For 9 crystals that contain oxygen, the table gives the effective electron mass, mean nearest-neighbour distance and band gap as we calculate them with PBEsol+D3(BJ), using GPAW.

```
crystal    structure  electron mass (mₑ)  mean nearest-neighbour distance (Å)  band gap (eV)
Mg2SiO4       spinel                 0.4                                 1.78          5.066
LiGaO2          R-3m                 0.4                                 2.04          3.939
Li2MgGeO4       C2/m                 0.4                                 1.96          3.588
Na3LiO2        Pn-3m                 0.4                                 2.29          2.584
Na3ClO         Pm-3m                 0.3                                 2.39          2.222
AlGaIn2O6         R3                 0.2                                 1.97          2.142
ZnSnO2          I4mm                 0.2                                 2.08          1.285
AlInCu2O4       P2/m                 0.6                                 1.88          1.125
Cu2O           Pn-3m                 0.9                                 1.82          0.592
```

For these crystals, the band gap tells us little about the effective electron mass: the two show no clear relation. For the remaining crystals the mean band gap is 2.072 eV, while for the 3 that contain lithium it is 3.370 eV.